# Calculated mean nearest-neighbour distance, density of states near the Fermi level and work function for films that contain silver

Below you'll find 15 films that contain silver with their mean nearest-neighbour distance, density of states near the Fermi level and work function. These are calculated values. The method was r2SCAN, run in the unnamed code.

| crystal | crystal structure | film | mean nearest-neighbour distance (Å) | DOS within 0.2 eV of the Fermi level (states/eV per atom) | work function (eV) |
|---|---|---|---|---|---|
| Ag2Pd7(10-11) | P-31m | 10.6 Å | 2.7141 | 1.375 | 4.77 |
| Zr4AgAu(110) | P4/mmm | 9.2 Å | 2.9137 | 1.343 | 3.77 |
| AgPd3(100) | I4/mmm | 3.9 Å | 2.6978 | 1.272 | 4.82 |
| Ti4Al5Ag(110) | P4/mmm | 6.0 Å | 2.7700 | 1.010 | 4.16 |
| Zr2Ag(001) | I4/mmm | 17.9 Å | 3.0038 | 0.988 | 3.73 |
| YMgAg(10-10) | P-62m | 19.6 Å | 2.9134 | 0.880 | 3.21 |
| ThAg2(10-11) | P6/mmm | 10.3 Å | 2.9143 | 0.779 | 3.47 |
| AlCoAg(110) | I4mm | 6.1 Å | 2.4477 | 0.660 | 4.67 |
| InNiAg(100) | I4mm | 7.9 Å | 2.5973 | 0.555 | 4.22 |
| Ag2Pt(001) | – | 12 Å, Pt at the surface | 2.8292 | 0.536 | 5.83 |
| In2Ag(100) | I4/mcm | 10.2 Å | 2.8486 | 0.425 | 3.95 |
| NiCuAgSn(110) | F-43m | 8.9 Å | 2.5976 | 0.417 | 4.43 |
| In4CuAg(100) | I422 | 10.2 Å | 2.7351 | 0.415 | 4.07 |
| NiCuAg4Sn2(100) | – | 9 Å, Cu at the surface | 2.7639 | 0.411 | 4.65 |
| Al3Ag(11-20) | – | 10 Å, Ag at the surface | 2.7364 | 0.408 | 4.16 |

Ag2Pt(001) has the largest work function in the table, at 5.83 eV. YMgAg(10-10) has the smallest, at 3.21 eV. Work function and mean nearest-neighbour distance mostly move in opposite directions. Where the work function is larger, the mean nearest-neighbour distance is usually smaller. Against this, Ag2Pt(001) has a larger work function than InNiAg(100) (5.83 eV against 4.22 eV). Its mean nearest-neighbour distance, 2.8292 Å, is larger than that of InNiAg(100), 2.5973 Å.